### Table of calculated minimum direct gaps: crystals of three elements

This table gives calculated values, not measured ones: the minimum direct gaps of 9 crystals of three elements, obtained with HSE06@PBE in GPAW 26.7.0. All calculations use structures relaxed beforehand with PBE. We take the mean atomic mass from the formula, not from the calculations.

```
crystal           minimum direct gap (eV)  mean atomic mass (u)
SiGe3O8 (C2)                          5.5                    31
Li6HgCl8 (Fm-3m)                      3.8                    35
HfSiO4 (I-4m2)                        5.8                    45
WTeO6 (P4mm)                          2.6                    51
K3SI (R3)                             2.7                    55
Ba3SrO4 (Pm-3m)                       3.6                    70
ZnPb2S3 (P-3m1)                       1.0                    96
Tl3AsSe3 (R3m)                        1.4                   132
CdPbTe2 (R3m)                         1.9                   144
```

Crystals with a larger minimum direct gap mostly have a lower mean atomic mass. Ba3SrO4 departs from this tendency: its minimum direct gap is larger than that of WTeO6 (3.6 eV against 2.6 eV), yet its mean atomic mass is higher (70 u against 51 u). The 4 crystals that contain oxygen have a mean minimum direct gap of 4.4 eV, the others a mean of 2.2 eV.